**Crystals that contain arsenic: band gaps**

The data set covers 19 crystals that contain arsenic. Their band gaps are computed values, from HSE06@PBE calculations run in GPAW. Structures were taken as relaxed with PBEsol prior to the calculations reported here. The column giving mean atomic mass is obtained from each formula and is not an outcome of the calculations.

```
crystal              mean atomic mass (u)  band gap (eV)
Pb3As2O8 (C2)                        69.2           4.59
Li2BiAsO6 (R3)                       39.4           3.16
Cs2AgAsCl6 (Fm-3m)                   66.1           2.11
Al3As2P (P3m1)                       43.6           2.05
SrMg2As2 (P-3m1)                     57.2           1.97
Mg2Si2As3P (C2)                      45.1           1.77
KSr2AsI2 (P-6m2)                     90.5           1.69
AlIn3AsP3 (Cm)                       67.4           1.69
Ag3AsS3 (R3c)                        70.7           1.67
Al3SbAsP (Cm)                        51.4           1.48
Ga5InAs3P3 (Cm)                      65.1           1.47
Ga4In2As3P3 (P1)                     68.9           1.43
RbYCdAs2 (Cmc2_1)                    87.3           1.42
Al2B3As5 (Cm)                        46.1           1.22
Sr6GaAs5 (P6_3/mcm)                  80.8           1.16
AlBAs2 (R3m)                         46.9           1.09
AlBAsN (R3m)                         31.7           0.96
InBAsP (Pmn2_1)                      57.9           0.82
In2AsP (F-43m)                       83.9           0.80
```

Across these entries, band gap does not follow mean atomic mass in any obvious way. For Pb3As2O8 and Ga4In2As3P3, the mean atomic mass is much the same, 69.2 u as against 68.9 u. The band gap is not: 4.59 eV for Pb3As2O8 and 1.43 eV for Ga4In2As3P3. Across the set, band gap ranges from 0.80 eV for In2AsP to 4.59 eV for Pb3As2O8. The mean band gap is 1.02 eV for the 4 crystals that contain boron and 1.90 eV for those that do not.